The volume per atom, formation energy and density of 16 crystals that contain hafnium are tabulated below. I obtained them from calculations with PET-OMat-S, carried out in UPET 0.3.1. The column with the mean atomic mass comes from the formula alone.

```
crystal      structure  volume per atom (Å³)  formation energy (eV/atom)  density (g/cm³)  mean atomic mass (u)
SrHf5             P2/m                25.229                      0.3478             10.8                 163.3
HfPd3         P6_3/mmc                16.104                     -0.8694             12.8                 124.4
HfNb3           P4/mmm                19.302                      0.0452              9.8                 114.3
HfTi              C2/m                19.989                      0.0371              9.4                 113.2
Hf3TaFe8          P3m1                13.685                     -0.2756             11.8                  96.9
Hf2TaNbC4         C2/m                11.863                     -0.8342             11.9                  84.9
Zr2Hf4CN5           Cm                11.982                     -1.7044             11.3                  81.5
HfTi3             Imm2                18.687                      0.0362              7.2                  80.5
Hf3Nb2N5          R-3m                11.412                     -1.4631             11.5                  79.1
HfTaCrN3          P3m1                10.316                     -1.0703             12.2                  75.6
Zr2Hf2NbN5      I4/mmm                11.735                     -1.6470              9.9                  70.2
HfTiCN            C2/m                11.101                     -1.3943              9.4                  63.1
HfTiS4              Pc                18.733                     -1.2540              5.2                  59.1
CaHfNi4Si4        C2/m                14.353                     -0.6845              6.5                  56.6
HfTi2CN2          Immm                10.612                     -1.5071              8.2                  52.4
Hf2TaSi9C12       P31m                11.737                     -0.1011              5.5                  39.0
```

The data show a positive link between volume per atom and formation energy, although some crystals may not follow it. I find that Zr2Hf4CN5 and HfTaCrN3 break the tendency. Zr2Hf4CN5 has the larger volume per atom (11.982 Å³ to 10.316 Å³), while its formation energy, -1.7044 eV/atom, is lower than that of HfTaCrN3, -1.0703 eV/atom. HfTiS4 and Hf2TaSi9C12 are a second exception: HfTiS4 has the larger volume per atom (18.733 Å³ against 11.737 Å³), yet its formation energy of -1.2540 eV/atom is lower than the -0.1011 eV/atom of Hf2TaSi9C12.